# Calculated volume per atom, maximum atomic spin moment and band gap on the k-point mesh of crystals of space group Imma

Calculations with PBE+U in VASP 6.6.1 supplied the volume per atom, maximum atomic spin moment and band gap on the k-point mesh shown below for 8 crystals of space group Imma. Gaps under 0.1 eV are given as zero.

```
crystal    volume per atom (Å³)  max. spin moment of an atom (μB)  gap on the k-point mesh (eV)
LiHfCoO4                  10.96                               0.0                           2.0
ZnNiAg2F7                 13.36                               1.8                           0.0
Na2CrPdF7                 13.99                               2.9                           0.8
RbMnHgF6                  16.83                               3.8                           1.8
CsMnCoF6                  16.53                               3.9                           0.9
LiMnFeO4                  10.48                               4.3                           1.1
MnCrGaO4                  11.43                               4.5                           0.0
LiMn2HgF7                 13.91                               4.7                           0.5
```

The values give no sign of a systematic link between the volume per atom and the band gap on the k-point mesh.